## Change in volume per atom, distance to the site's neighbours and density of states near the Fermi level in a set of point defects in crystals that contain niobium

The following table covers 10 point defects in crystals that contain niobium. Their change in volume per atom, distance to the site's neighbours and density of states near the Fermi level are not measured values but results of r2SCAN+rVV10 calculations that I carried out with the unnamed plane-wave code.

| crystal | crystal structure | defect | change in volume (%) | mean distance to neighbours (Å) | DOS within 0.4 eV of the Fermi level (states/eV per atom) |
|---|---|---|---|---|---|
| Zr2NbMoN4 | Pmm2 | Pb-doped, cell of 32 atoms | 2.788 | 2.48 | 0.33 |
| NbC | rock salt | Bi-doped, cell of 32 atoms | 2.847 | 2.34 | 0.32 |
| NbMo3C2N2 | P3m1 | B-doped, cell of 32 atoms | 0.587 | 2.22 | 0.29 |
| Nb3Ir | Pm-3n | Pt-doped, cell of 32 atoms | 0.148 | 2.89 | 0.73 |
| NbMoS4 | Cm | As-doped, cell of 36 atoms | -0.096 | 2.57 | 0.45 |
| Nb3Pt | Pm-3n | Cu-doped, cell of 32 atoms | -0.438 | 2.84 | 1.00 |
| Nb4Sn3 | I4/mmm | Al-doped, cell of 35 atoms | -0.818 | 3.13 | 0.53 |
| Ta2Nb2C3 | R3m | Mn-doped, cell of 28 atoms | -1.092 | 2.11 | 0.32 |
| NbWS4 | P-6m2 | Ta-doped, cell of 24 atoms | 0.149 | 2.44 | 0.31 |
| NbCr2 | cubic Laves | Ti-doped, cell of 24 atoms | 1.406 | 2.52 | 0.81 |

Cu-doped Nb3Pt has the highest density of states near the Fermi level in the table, at 1.00 states/eV per atom, while B-doped NbMo3C2N2 has the lowest, at 0.29 states/eV per atom. As a tendency, the density of states near the Fermi level and the distance to the site's neighbours rise together: the crystals whose density of states near the Fermi level is higher are mostly those whose distance to the site's neighbours is larger. Compared with Al-doped Nb4Sn3, Cu-doped Nb3Pt has a higher density of states near the Fermi level, 1.00 states/eV per atom against 0.53 states/eV per atom. Its distance to the site's neighbours, however, is smaller: 2.84 Å for Cu-doped Nb3Pt and 3.13 Å for Al-doped Nb4Sn3. Of the crystals in the table, 3 contain carbon. Their mean density of states near the Fermi level is 0.31 states/eV per atom, compared with 0.59 states/eV per atom for the remaining ones.